## Computed change in volume per atom and distance to the site's neighbours for point defects in crystals that contain silicon

The table below lists change in volume per atom and distance to the site's neighbours for 7 point defects in crystals that contain silicon, calculated with PET-MAD-S 1.6 in UPET.

\begin{tabular}{lrrrr}
\hline
crystal & crystal structure & defect & change in volume (\%) & mean distance to neighbours (Å) \\
\hline
Si9Ge & I-4 & As-doped, cell of 40 atoms & -0.1 & 2.434 \\
BaSi2 & CdI2 type & Ta-doped, cell of 27 atoms & -1.5 & 2.726 \\
TaSiC2 & P3m1 & 11.1\% Al & 0.9 & 2.038 \\
NiPdSi & Amm2 & Ge-doped, cell of 27 atoms & 0.7 & 2.461 \\
NbSi2C3 & P3m1 & 16.7\% B & 1.7 & 2.106 \\
Si2GeC & P3m1 & 12.5\% B & 1.3 & 2.044 \\
MoSi2 & P6\_222 & Ta-doped, cell of 27 atoms & 0.8 & 2.627 \\
\hline
\end{tabular}

There is an inverse tendency between distance to the site's neighbours and change in volume per atom. Where the distance to the site's neighbours is larger, the change in volume per atom is mostly smaller. NbSi2C3 with 16.7% B and TaSiC2 with 11.1% Al do not fit the tendency. The distance to the site's neighbours of NbSi2C3 with 16.7% B is larger (2.106 Å against 2.038 Å), while its change in volume per atom is larger (1.7 % against 0.9 %). Another case of this kind concerns Ta-doped MoSi2 and As-doped Si9Ge. Of the two, Ta-doped MoSi2 has the larger distance to the site's neighbours, 2.627 Å as opposed to 2.434 Å, whereas its change in volume per atom is larger: 0.8 % against -0.1 % for As-doped Si9Ge.